VASP calculations with r2SCAN gave the mean nearest-neighbour distances of the 9 crystals that contain oxygen set out in the table. The mean atomic mass given in the table is simply taken from the formula of each crystal.

```
crystal	structure	mean nearest-neighbour distance (Å)	mean atomic mass (u)
KTlO	C2/m	2.452	86
TaNbW2S7O	Cm	2.266	73
NaLaZr2O6	Imm2	2.149	44
Sc2Cd3SnO8	Cm	2.085	48
NaHf2FeO6	Amm2	2.011	53
TiSnO4	I-4m2	1.989	38
SrMoO4	I4_1/a	1.912	41
K2CaC2O6	R-3m	1.666	22
NaHO	Cmcm	1.402	13
```

Mean nearest-neighbour distance runs from 1.402 Å for NaHO up to 2.452 Å for KTlO. There is a general tendency in the table for a higher mean atomic mass to go with a larger mean nearest-neighbour distance, although it does not hold for every pair. It does not hold for NaHf2FeO6 against NaLaZr2O6: mean atomic mass 53 u against 44 u, but mean nearest-neighbour distance 2.011 Å against 2.149 Å, so the mean nearest-neighbour distance of NaHf2FeO6 is smaller.